Calculated values of shear modulus and mean nearest-neighbour distance across crystals of space group C2/m

This data set lists the shear modulus and mean nearest-neighbour distance of 8 crystals of space group C2/m, all calculated with PET-MAD-S 1.6+D3(BJ) in UPET.

```
crystal      shear modulus (GPa)  mean nearest-neighbour distance (Å)
Bi4Sb2Te9                   15.5                                3.048
Sn2Se3S                     19.7                                2.637
Zr4HfSn3S16                 21.3                                2.557
Sr2InSbN4                   77.7                                2.309
Y6AlGaN8                    88.4                                2.316
Y6AlInN8                    99.8                                2.323
Y2ScInN4                   109.0                                2.322
YScN2                      138.2                                2.279
```

A larger mean nearest-neighbour distance mostly goes together with a lower shear modulus in this set, with some exceptions. An example that runs the other way is Y6AlInN8, whose mean nearest-neighbour distance of 2.323 Å is larger than the 2.309 Å of Sr2InSbN4, while its shear modulus, 99.8 GPa, is higher than the 77.7 GPa found for Sr2InSbN4. The mean nearest-neighbour distance hardly separates Sr2InSbN4 (2.309 Å) from YScN2 (2.279 Å), while the shear modulus does: 77.7 GPa against 138.2 GPa. Of all entries, YScN2 has the highest shear modulus, at 138.2 GPa, while Bi4Sb2Te9 has the lowest shear modulus, at 15.5 GPa. For the 5 crystals that contain nitrogen, the mean shear modulus comes to 102.6 GPa, against 18.8 GPa for the other entries.

The calculations say nothing about whether each of these crystals can be made, and a number of them exist only on paper.